### Point defects in crystals that contain tin: distance to the site's neighbours, maximum gap near the Fermi level, change in volume per atom and substitution energy

The table below lists the distance to the site's neighbours, maximum gap near the Fermi level, change in volume per atom and substitution energy of 9 point defects in crystals that contain tin, as calculated with PBEsol in the unnamed code.

| crystal | crystal structure | defect | mean distance to neighbours (Å) | max. gap near the Fermi level (eV) | change in volume (%) | substitution energy (eV) |
|---|---|---|---|---|---|---|
| Si3SnC4 | P3m1 | N-doped, −1.5% biaxial strain in the (0001) plane, cell of 32 atoms | 1.9418 | 0.312 | -0.33 | -0.198 |
| MgZnSn2O6 | R3 | Cu-doped, cell of 40 atoms | 2.0556 | 0.686 | -0.15 | 2.499 |
| Si5SnC6 | Cm | Sb-doped, cell of 48 atoms | 2.0631 | 0.902 | -0.22 | 1.045 |
| Ca2SnO4 | Pbam | C-doped, cell of 56 atoms | 2.1028 | 0.985 | 1.04 | 8.934 |
| ZnSnP2 | I-42d | N-doped, cell of 32 atoms | 2.1218 | 0.315 | -3.09 | 1.067 |
| Sn3N4 | P31c | Ce-doped, cell of 28 atoms | 2.1946 | 0.414 | 1.87 | -2.754 |
| BaAu2SnS4 | C222_1 | In-doped, cell of 32 atoms | 2.4879 | 0.582 | -1.67 | 0.240 |
| IrSnSe | P2_1/c | In-doped, cell of 36 atoms | 2.7245 | 0.453 | 0.10 | 0.816 |
| ThSnI6 | P-31c | Sc-doped, cell of 32 atoms | 2.8633 | 1.414 | -3.82 | 1.345 |

Crystals with a higher substitution energy mostly have a larger maximum gap near the Fermi level as well. This does not hold for N-doped ZnSnP2 and In-doped BaAu2SnS4. The substitution energy of N-doped ZnSnP2 is higher (1.067 eV against 0.240 eV), but its maximum gap near the Fermi level is smaller (0.315 eV against 0.582 eV). The maximum gap near the Fermi level ranges from 0.312 eV for N-doped Si3SnC4 to 1.414 eV for Sc-doped ThSnI6.

For the defect energies, neutral defects were assumed, and atoms were taken as exchanged with the pure elements.